### Degrees of spin polarisation near the Fermi level for a set of crystals that contain indium

Listed below are the degrees of spin polarisation near the Fermi level of 11 crystals that contain indium, as calculated with r2SCAN in VASP. All structures were first relaxed with PBEsol, and these relaxed structures were used here. Of the listed quantities, only the mean atomic mass is not a calculated result, since the formula fixes it.

| crystal | structure | mean atomic mass (u) | degree of spin polarisation (%) |
|---|---|---|---|
| Mn3In2Ru3C2 | P-4m2 | 72 | 1 |
| In3CoAu2 | P3m1 | 133 | 8 |
| In2CoNi2 | P3m1 | 81 | 19 |
| Mn3InC | Pm-3m | 58 | 26 |
| V2In3As3 | R32 | 84 | 27 |
| InFePb | Ima2 | 126 | 33 |
| InFeO3 | cubic perovskite | 44 | 37 |
| ScInCo6N2 | P4/mmm | 54 | 46 |
| GaIn2FeS6 | P-6m2 | 55 | 46 |
| InRuF4 | P-43m | 49 | 86 |
| TiAlInP3 | P3m1 | 47 | 92 |

A higher degree of spin polarisation near the Fermi level usually comes with a lower mean atomic mass in this table, with some exceptions. Against this tendency, InFePb has a higher degree of spin polarisation near the Fermi level than Mn3In2Ru3C2 (33 % against 1 %) but a higher mean atomic mass (126 u against 72 u). Of all entries, TiAlInP3 has the highest degree of spin polarisation near the Fermi level (92 %) and Mn3In2Ru3C2 the lowest (1 %).